The table below lists the density and volume per atom I have calculated so far for 9 crystals that contain hydrogen, using PBE in the unnamed plane-wave code. Mean atomic masses follow from the formulas alone. They are not output of the calculations.

| crystal | density (g/cm³) | volume per atom (Å³) | mean atomic mass (u) |
|---|---|---|---|
| WH3Cl4 (R3) | 2.71 | 25.13 | 41.08 |
| SnH (R-3) | 4.14 | 24.03 | 59.86 |
| RbH2 (P1) | 2.29 | 21.17 | 29.16 |
| Li3H (Cu3Au type) | 0.62 | 14.72 | 5.46 |
| BaZnH4 (P4/mmm) | 4.82 | 11.88 | 34.46 |
| Ti3H2 (R-3m) | 4.42 | 10.95 | 29.12 |
| HfH8 (P-62m) | 4.70 | 7.33 | 20.73 |
| CuH2 (P6/mmm) | 5.73 | 6.33 | 21.85 |
| TaH5 (P-62m) | 9.02 | 5.71 | 31.00 |

Among these results, TaH5 has the smallest volume per atom (5.71 Å³) and WH3Cl4 the largest volume per atom (25.13 Å³). As far as I can see, the volume per atom tends to run against the density: where the density is higher, the volume per atom is usually smaller. The trend fails for WH3Cl4 and Li3H. WH3Cl4 leads in density, 2.71 g/cm³ to 0.62 g/cm³, and yet its volume per atom of 25.13 Å³ is larger than the 14.72 Å³ of Li3H. Although the atoms of WH3Cl4 take up more room than those of Li3H, WH3Cl4 has the higher density. This is because its mean atomic mass is 41.08 u, against 5.46 u for Li3H, and density is mean atomic mass over volume per atom.

With PBE, the calculated volumes tend to be slightly larger than measured, so the densities come out slightly too low.